**Results for crystals that contain sodium, formation energy and maximum atomic spin moment**

For 9 crystals that contain sodium I computed the formation energy and maximum atomic spin moment with PBE+U in VASP, and the results are collected in the table below.

```
crystal              formation energy (eV/atom)  max. spin moment of an atom (μB)
NaLa2VO6 (C2/m)                           -3.18                               0.0
NaLuVO4 (Pbcm)                            -2.98                               1.0
Na6Co2O5 (P4_2/mnm)                       -1.46                               2.5
Na2LiCr6O13 (C2/m)                        -1.98                               2.7
Rb2Na3CrO4 (Ibam)                         -1.59                               2.9
Na2LiCoF6 (P2_1/c)                        -2.77                               3.3
Na2FeAgO3 (P2_1/c)                        -1.41                               4.2
Na10EuCd12 (I-43m)                        -0.07                               6.8
NaEuSn (P6_3mc)                           -0.34                               6.8
```

There is a general tendency for the maximum atomic spin moment to be larger where the formation energy is higher, with some exceptions. One pair that goes against the trend is Na6Co2O5 and Na2LiCoF6. The formation energy is -1.46 eV/atom for Na6Co2O5 and -2.77 eV/atom for Na2LiCoF6, while the maximum atomic spin moment is 2.5 μB and 3.3 μB, so the maximum atomic spin moment of Na6Co2O5 is smaller despite its higher formation energy. Splitting the table, the 6 crystals that contain oxygen come to a mean maximum atomic spin moment of 2.2 μB, and the others to 5.6 μB.